Minimum direct gap, electron affinity and ionisation energy in films with (10-10) faces

We calculated the minimum direct gap, electron affinity and ionisation energy of 10 films with (10-10) faces. The method was HSE06@PBE. The program was GPAW. The results are collected in the table below. Keep in mind how the structures were prepared. They were relaxed earlier with PBEsol.

```
crystal         crystal structure                    film  minimum direct gap (eV)  electron affinity (eV)  ionisation energy (eV)
PbSnS2(10-10)                R-3m                   8.3 Å                    0.915                    3.92                   4.794
HgTe(10-10)                P3_121                  14.3 Å                    0.824                    4.36                   5.182
ZnTe(10-10)              wurtzite                  11.1 Å                    2.559                    3.06                   5.614
AlIn5N6(10-10)               P31m                  15.6 Å                    1.362                    4.69                   6.042
AlP(10-10)               wurtzite                  16.7 Å                    2.695                    3.59                   6.158
GaN(10-10)                      –  8 Å, Ga at the surface                    2.876                    3.67                   6.528
CdS(10-10)               wurtzite                  10.7 Å                    2.371                    4.19                   6.564
Al5GaN6(10-10)                  –  9 Å, Al at the surface                    4.114                    2.65                   6.765
CsRbCl2(10-10)              P-3m1                   4.0 Å                    5.691                    1.32                   7.015
Ba3ICl5(10-10)                  –  14 Å, I at the surface                    4.644                    2.46                   7.066
```

- The minimum direct gap is largest for CsRbCl2(10-10). Its value is 5.691 eV. The minimum direct gap is smallest for HgTe(10-10). Its value is 0.824 eV.
- There is a tendency in the table. Crystals with a larger minimum direct gap generally show a smaller electron affinity. It holds for most crystals, but not necessarily for all.
- Not every crystal follows this trend. Compare GaN(10-10) with ZnTe(10-10). GaN(10-10) has the larger minimum direct gap of the two, 2.876 eV against 2.559 eV. Yet its electron affinity is larger, 3.67 eV against 3.06 eV.